This table gives density and lattice parameter c for 6 crystals of space group Cmc2_1. None of these values are measured. They come from PBE+D3 calculations carried out in SIESTA 5.4.2.

```
crystal   density (g/cm³)   c (Å)
Zn3Te2Se            5.388  6.9589
Al3As2P             3.207  6.5606
Ge2As2O             4.782  6.2682
Si2As2O             3.677  6.0794
CaMgF4              3.023  5.4317
Na2SiO3             2.611  4.8304
```

Zn3Te2Se has the largest lattice parameter c in the table (6.9589 Å), and Na2SiO3 the smallest (4.8304 Å). Crystals with a higher density mostly have a larger lattice parameter c as well, though this is a tendency and not a strict rule. The trend does not hold for Ge2As2O and Al3As2P. The density is 4.782 g/cm³ for Ge2As2O and 3.207 g/cm³ for Al3As2P, while the lattice parameter c is 6.2682 Å and 6.5606 Å respectively, so the lattice parameter c of Ge2As2O is smaller.